**Calculated Young's modulus, bulk modulus, minimum optical phonon frequency and formation energy of crystals that contain tantalum**

The table below lists the Young's modulus, bulk modulus, minimum optical phonon frequency and formation energy of 12 crystals that contain tantalum, all calculated with PET-OMat-S in UPET.

```
crystal    structure  Young's modulus (GPa)  bulk modulus (GPa)  min. optical phonon at Γ (cm⁻¹)  formation energy (eV/atom)
Ta2NbN3        P-6m2                 452.63                 317                               68                      −0.953
TaNbC2          R-3m                 432.09                 300                               93                      −0.583
TiTaN2         P-6m2                 381.63                 299                              175                      −1.442
TaNbC           P3m1                 261.97                 220                              140                      −0.571
Ta3MoSi4          Pm                 255.89                 205                              105                      −0.393
TaNb2P3         Amm2                 298.74                 191                              103                      −0.969
TaNbW2Si8       Cmm2                 334.22                 191                               98                      −0.371
TaCo3Cu2          Cm                 167.95                 170                               86                       0.087
ZrTa7Si8        Amm2                 163.34                 163                               48                      −0.296
TaNb5As6        Amm2                 235.67                 161                               87                      −0.633
TaVGe4        Pmc2_1                 204.48                 137                               78                      −0.146
TiTaAl4         P2/m                 181.18                 120                              113                      −0.344
```

As a general tendency, where the Young's modulus is higher, the formation energy is lower. Compare TaNbW2Si8 with TaNb5As6: TaNbW2Si8 has the higher Young's modulus, 334.22 GPa as against 235.67 GPa, and yet its formation energy (−0.371 eV/atom) is higher than that of TaNb5As6 (−0.633 eV/atom). No crystal in the table exceeds the formation energy of TaCo3Cu2, which is 0.087 eV/atom, and none falls below that of TiTaN2, which is −1.442 eV/atom.